Table of calculated mean nearest-neighbour distance, density and Young's modulus: crystals of space group Pm-3m

Listed below are the mean nearest-neighbour distance, density and Young's modulus of 9 crystals of space group Pm-3m, as calculated with PBEsol in VASP.

| crystal | mean nearest-neighbour distance (Å) | density (g/cm³) | Young's modulus (GPa) |
|---|---|---|---|
| GaCo3N | 2.001 | 8.6 | 280.92 |
| Fe4N | 2.003 | 7.8 | 169.93 |
| Na8SO3 | 2.486 | 2.2 | 59.81 |
| Al8Pt3Ru5 | 2.559 | 10.1 | 309.98 |
| La3MgO | 2.731 | 5.9 | 87.03 |
| Sc4Sb3P | 2.844 | 5.2 | 108.06 |
| Y4Sb3P | 3.003 | 5.8 | 104.39 |
| La4Sb3P | 3.172 | 6.2 | 85.68 |
| Sr4Te3O | 3.196 | 4.8 | 61.17 |

Values of the Young's modulus range from 59.81 GPa for Na8SO3 to 309.98 GPa for Al8Pt3Ru5. Crystals with a higher Young's modulus tend to have a higher density as well. One deviation is seen for Sc4Sb3P compared with La4Sb3P: the Young's modulus is higher for Sc4Sb3P (108.06 GPa) than for La4Sb3P (85.68 GPa), whereas the density of Sc4Sb3P (5.2 g/cm³) is lower than that of La4Sb3P (6.2 g/cm³).